**Calculated Fermi velocities of crystals that contain tin**

The table below lists the Fermi velocities of 10 crystals that contain tin, as calculated with LDA in ABINIT 10.8.3. Before the present calculations, PBEsol had been used to relax the crystal structures. It should be stated that the mean atomic mass follows from the formula alone and is not a calculated quantity.

```
crystal                mean atomic mass (u)  mean Fermi velocity (×10⁵ m/s)
SnP (rock salt)                          75                          14.423
SnSb (rock salt)                        120                          13.739
Si2Sn (I4/mmm)                           58                          12.309
Si2Sn (P6/mmm)                           58                          10.927
Si2Sn (antifluorite)                     58                          10.709
GeSn (NiAs type)                         96                           9.786
InAgSn (half-Heusler)                   114                           9.659
SnC (rock salt)                          65                           6.695
NiSn (CsCl type)                         89                           6.063
SnS (P4_2/mmc)                           75                           5.089
```

No clear relation between Fermi velocity and mean atomic mass is apparent in this table. The highest Fermi velocity in the table belongs to SnP (14.423 ×10⁵ m/s), the lowest to SnS (5.089 ×10⁵ m/s).